The distance to the site's neighbours and change in volume per atom of 9 hydrogen-doped crystals are listed below. They were computed with Quantum ESPRESSO, using PBE.

| crystal | crystal structure | defect | mean distance to neighbours (Å) | change in volume (%) |
|---|---|---|---|---|
| Na5C3N6 | Im-3m | H-doped, cell of 28 atoms | 1.15 | -1.405 |
| IrO2 | P4_2/mnm | H-doped, cell of 24 atoms | 1.93 | -0.869 |
| Ti2N | I4_1/amd | H-doped, cell of 30 atoms | 2.10 | -0.635 |
| HfO2 | P2_1/c | H-doped, cell of 24 atoms | 2.12 | -0.509 |
| K2TaBiO6 | Fm-3m | H-doped, cell of 30 atoms | 2.12 | 2.379 |
| Mg2Zn3CdO6 | P3m1 | H-doped, cell of 36 atoms | 2.16 | 1.099 |
| Mg4ZnO5 | C2/m | H-doped, cell of 30 atoms | 2.23 | 1.917 |
| Zr2HfN3 | I4/mmm | H-doped, cell of 30 atoms | 2.31 | -0.078 |
| CdO | rock salt | H-doped, cell of 32 atoms | 2.43 | 0.570 |

- At the top of the range in distance to the site's neighbours stands H-doped CdO, with 2.43 Å. At the bottom stands H-doped Na5C3N6, with 1.15 Å.
- Crystals with a larger distance to the site's neighbours mostly have a larger change in volume per atom as well. There are exceptions.
- H-doped Zr2HfN3 and H-doped K2TaBiO6 go against this tendency. The distance to the site's neighbours of H-doped Zr2HfN3 is larger, 2.31 Å against 2.12 Å. Yet its change in volume per atom is smaller, -0.078 % against 2.379 %.
- Likewise, H-doped CdO has a larger distance to the site's neighbours than H-doped Mg4ZnO5 (2.43 Å and 2.23 Å). Its change in volume per atom does not follow. It is smaller, with 0.570 % for H-doped CdO and 1.917 % for H-doped Mg4ZnO5.
- H-doped Ti2N and H-doped K2TaBiO6 are close in distance to the site's neighbours (2.10 Å, 2.12 Å). They differ clearly in change in volume per atom (-0.635 %, 2.379 %).